Entries: 9 platinum-doped crystals. Columns: substitution energy and maximum gap near the Fermi level, as calculated with r2SCAN in VASP.

```
crystal    crystal structure                      defect  substitution energy (eV)  max. gap near the Fermi level (eV)
Ba6Ni5O15                R32  Pt-doped, cell of 26 atoms                      0.74                               0.680
Cu2O                   Pn-3m  Pt-doped, cell of 24 atoms                      0.89                               0.506
ZnSnP2                 I-42d  Pt-doped, cell of 40 atoms                      1.18                               0.395
MgSe             zinc blende  Pt-doped, cell of 54 atoms                      4.60                               1.537
ZnO                 wurtzite  Pt-doped, cell of 36 atoms                      5.31                               0.626
SiC              zinc blende  Pt-doped, cell of 32 atoms                      5.32                               1.211
TiO2                I4_1/amd  Pt-doped, cell of 30 atoms                      9.32                               2.060
LiNbO3                   R3c  Pt-doped, cell of 40 atoms                      9.81                               1.879
ZrO2                  P2_1/c  Pt-doped, cell of 24 atoms                     10.48                               2.509
```

The maximum gap near the Fermi level is largest for Pt-doped ZrO2 and smallest for Pt-doped ZnSnP2, at 2.509 eV and 0.395 eV. In most cases a higher substitution energy comes with a larger maximum gap near the Fermi level. Not every pair follows this. For Pt-doped ZnSnP2 the substitution energy is 1.18 eV, for Pt-doped Ba6Ni5O15 it is 0.74 eV, yet the maximum gap near the Fermi level of Pt-doped ZnSnP2, at 0.395 eV, is smaller than the 0.680 eV of Pt-doped Ba6Ni5O15.